The transverse speed of sound, shear modulus and density of crystals of two elements from calculation

Each of the 10 crystals of two elements in the table has been treated with PBEsol in the unnamed code, and the transverse speed of sound, shear modulus and density given there are the results of these calculations.

\begin{tabular}{lrrrr}
\hline
crystal & structure & transverse speed of sound (km/s) & shear modulus (GPa) & density (g/cm³) \\
\hline
AlAs & Pa-3 & 3.235 & 42 & 4.1 \\
CaPd & CsCl type & 1.896 & 21 & 5.8 \\
Al2Ru & Fddd & 4.188 & 110 & 6.3 \\
AlAg & P-3m1 & 1.964 & 26 & 6.9 \\
MnFe & CsCl type & 3.642 & 114 & 8.6 \\
HfO2 & Pa-3 & 3.191 & 104 & 10.3 \\
Th2Cu & I4/mcm & 1.676 & 34 & 12.0 \\
CuRu5 & P-6m2 & 3.570 & 153 & 12.0 \\
NiIr3 & P4/mmm & 3.123 & 195 & 20.0 \\
Re3W & P4/mmm & 2.488 & 128 & 20.7 \\
\hline
\end{tabular}

At the upper end of the shear modulus values stands NiIr3 with 195 GPa. The lower end is held by CaPd, with 21 GPa. Crystals with a higher shear modulus tend to have a higher density as well. A comparison of Al2Ru with Th2Cu runs the other way. With 110 GPa against 34 GPa, the shear modulus of Al2Ru is higher, while its density, 6.3 g/cm³ against 12.0 g/cm³, is lower. A further exception is provided by AlAs and AlAg. Although AlAs has the higher shear modulus (42 GPa against 26 GPa), its density is lower than that of AlAg (4.1 g/cm³ against 6.9 g/cm³).